# Density, density of states near the Fermi level, mean nearest-neighbour distance and formation energy of crystals of two elements

Each of the 14 crystals of two elements in this table has its density, density of states near the Fermi level, mean nearest-neighbour distance and formation energy from an r2SCAN+rVV10 calculation run in VASP 6.6.1.

```
crystal,structure,density (g/cm³),DOS within 0.2 eV of the Fermi level (states/eV per atom),mean nearest-neighbour distance (Å),formation energy (eV/atom)
VPt,CsCl type,13.61,1.252,2.6911,-0.38
PtW2,fluorite,16.96,1.187,2.6158,0.95
AlRh7,Fm-3m,11.40,0.930,2.6799,-0.28
Nb3Pd,Cmmm,9.29,0.809,2.7762,-0.17
TiIr7,Fm-3m,20.31,0.583,2.7206,-0.41
VMo3,Fm-3m,9.40,0.510,2.6885,-0.11
AgBi2,R-3m,10.94,0.451,3.0604,0.19
SnSe2,P6_3/mmc,6.14,0.372,2.7867,-0.17
SnTe2,P6_3mc,6.50,0.347,2.9664,-0.15
HfTe2,CdI2 type,7.77,0.150,2.8820,-0.98
Si2Te,Cmcm,3.93,0.085,2.4183,0.00
Ge3Sn,P3m1,5.45,0.049,2.5095,0.07
TeO2,Aea2,6.30,0.026,1.9119,-0.86
GeSn,zinc blende,5.60,0.013,2.6420,0.03
```

Si2Te has the lowest density in the set, 3.93 g/cm³, while that of TiIr7 is the highest, at 20.31 g/cm³. In most rows, density and density of states near the Fermi level move together: a higher density usually comes with a higher density of states near the Fermi level. One pair that goes against it is TiIr7 and VPt. Although TiIr7 has the higher density, 20.31 g/cm³ compared with 13.61 g/cm³, its density of states near the Fermi level of 0.583 states/eV per atom is lower than the 1.252 states/eV per atom of VPt.